# Calculated energy above the bulk and layer spacing of sheets that contain oxygen

For a first look at sheets that contain oxygen, the table shows the energy above the bulk and layer spacing of 10 of them, as calculated with PET-OMat-S+D3(BJ) in UPET 0.3.1.

| crystal | form | energy above the bulk (J/m²) | layer spacing (Å) |
|---|---|---|---|
| PtO2 | 2 layers | 0.490 | 4.25 |
| V2O5 | 2 layers | 0.450 | 4.43 |
| NiO2 | 3 layers | 0.467 | 4.47 |
| NaBH4O4 | 2 layers | 0.656 | 5.20 |
| ZrP2H2O6 | 2 layers | 0.393 | 5.39 |
| AlOF | 2 layers | 0.379 | 5.88 |
| MgMn2O8 | 2 layers | 0.208 | 6.01 |
| Tl2O | 3 layers | 0.400 | 6.35 |
| AlClO | 3 layers | 0.242 | 7.78 |
| LaIO | 2 layers | 0.342 | 9.07 |

As a general tendency, the energy above the bulk is lower where the layer spacing is larger. Here is one case that does not fit: the layer spacing is 5.20 Å for NaBH4O4 and 4.43 Å for V2O5, while the energy above the bulk is 0.656 J/m² for NaBH4O4 and 0.450 J/m² for V2O5, so NaBH4O4 has the higher energy above the bulk of the two. The layer spacing runs from 4.25 Å for PtO2 up to 9.07 Å for LaIO.